### Crystals of space group I4/mmm that contain copper: calculated minimum optical phonon frequency and formation energy

For 11 crystals of space group I4/mmm that contain copper, the table reports the minimum optical phonon frequency and formation energy. All entries come from PET-OMat-S calculations that we run in UPET 0.3.1.

```
crystal     min. optical phonon at Γ (cm⁻¹)  formation energy (eV/atom)
TaAl2Cu                              -71.00                     -0.0274
LiCu2                                172.22                     -0.0075
InCuAu2                               55.75                     -0.0889
Al7CuRu8                              73.69                     -0.4927
MnNi2Cu2                             121.64                      0.0915
Hf2Cu                                121.40                     -0.1631
Al2Cu                                150.23                     -0.1037
Al4Co2CuRu                           136.69                     -0.5394
TiGa5Cu2                              77.82                     -0.1820
CoCu8                                145.91                      0.0729
Ni4CuSn2Sb                          -109.28                      0.1972
```

The entries do not reveal a consistent dependence of the minimum optical phonon frequency on the formation energy. The highest formation energy belongs to Ni4CuSn2Sb (0.1972 eV/atom) and the lowest formation energy to Al4Co2CuRu (-0.5394 eV/atom).

A minus sign in front of a frequency marks it as imaginary. Such a mode means that the crystal is unstable in the structure listed.